# Calculated phonon-limited resistivity at 300 K, longitudinal speed of sound, electron–phonon coupling constant and density of crystals that contain niobium

The table below lists 11 crystals that contain niobium with their phonon-limited resistivity at 300 K, longitudinal speed of sound, electron–phonon coupling constant and density, all calculated with PBEsol in the unnamed plane-wave code.

| crystal | structure | resistivity from phonons at 300 K (μΩ cm) | longitudinal speed of sound (km/s) | electron–phonon coupling λ | density (g/cm³) |
|---|---|---|---|---|---|
| NbAlC2 | R-3m | 22.59 | 8.71 | 0.51 | 5.78 |
| ZrNb2VN4 | P3m1 | 28.85 | 8.44 | 0.20 | 7.78 |
| ZrNb3N4 | P-6m2 | 23.50 | 8.41 | 0.19 | 8.24 |
| NbMo2Si6 | C222 | 39.33 | 8.28 | 0.25 | 6.15 |
| Zr2HfNbN4 | I-4m2 | 25.70 | 7.36 | 1.37 | 9.32 |
| NbRhIr2 | P4/mmm | 7.83 | 5.98 | 0.23 | 16.63 |
| NbMo | P2_1/m | 5.21 | 5.95 | 0.32 | 9.62 |
| NbWMo2 | Heusler | 5.02 | 5.91 | 0.29 | 12.26 |
| Nb2AlN | R-3m | 77.16 | 5.75 | 0.78 | 6.75 |
| NbRe2 | CdI2 type | 15.72 | 5.42 | 0.99 | 16.68 |
| NbPtIrRu | P4mm | 17.48 | 5.24 | 0.47 | 16.16 |

There is a tendency for a higher phonon-limited resistivity at 300 K to come with a lower density, with some exceptions. For ZrNb2VN4 against NbAlC2 it works the other way: the higher phonon-limited resistivity at 300 K belongs to ZrNb2VN4 (28.85 μΩ cm against 22.59 μΩ cm), but the density of ZrNb2VN4 is higher (7.78 g/cm³ against 5.78 g/cm³).

Likewise, NbRe2 has a higher phonon-limited resistivity at 300 K than NbWMo2 (15.72 μΩ cm vs. 5.02 μΩ cm) but a density that is higher (16.68 g/cm³ vs. 12.26 g/cm³). The mean density is 8.02 g/cm³ for the group of 4 crystals that contain nitrogen, against 11.90 g/cm³ outside that group.